Calculated band gap, minimum optical phonon frequency, volume per atom and maximum zone-centre phonon frequency without LO shift of crystals that contain sodium

For 9 crystals that contain sodium, the band gap, minimum optical phonon frequency, volume per atom and maximum zone-centre phonon frequency without LO shift were calculated with PBEsol, using VASP 6.6.1, and the results are collected in the following table.

```
crystal               band gap (eV)  min. optical phonon at Γ (cm⁻¹)  volume per atom (Å³)  max. phonon at Γ, no LO shift (cm⁻¹)
Na3BrCl2 (I4/mmm)              4.56                            55.10                23.292                                 183.6
NaTlCl2 (P4/mmm)               2.73                            36.34                23.692                                 185.7
Na3AsS4 (P-43m)                2.72                           −27.17                39.764                                 412.3
NaTaO2 (P6_3/mmc)              1.35                            58.03                10.825                                 659.3
NaSnN (P6_3mc)                 1.05                            36.55                17.326                                 522.2
Na2ZnGeO4 (Pmm2)               0.00                          −286.26                10.523                                 612.4
BaNaTa2O6 (P4/mmm)             0.00                            63.87                12.953                                 782.8
Na2CdGeO4 (Pmm2)               0.00                          −292.67                11.583                                 596.3
NaZnN (half-Heusler)           0.00                           225.81                12.239                                 402.8
```

The volume per atom ranges from 10.523 Å³ for Na2ZnGeO4 to 39.764 Å³ for Na3AsS4. As a rule, though with some exceptions, the crystals with a larger volume per atom are also those with a larger band gap. BaNaTa2O6 departs from this tendency. Its volume per atom is larger than that of NaTaO2 (12.953 Å³ against 10.825 Å³), yet its band gap is smaller (0.00 eV against 1.35 eV). The mean volume per atom is 11.471 Å³ among the 4 crystals that contain oxygen and 23.263 Å³ among those that do not. Although the volume per atom of Na3BrCl2 (23.292 Å³) is close to that of NaTlCl2 (23.692 Å³), their band gap differs markedly: 4.56 eV against 2.73 eV.

A negative phonon frequency in the table stands for an imaginary one. It follows that the corresponding structure is not stable in this form.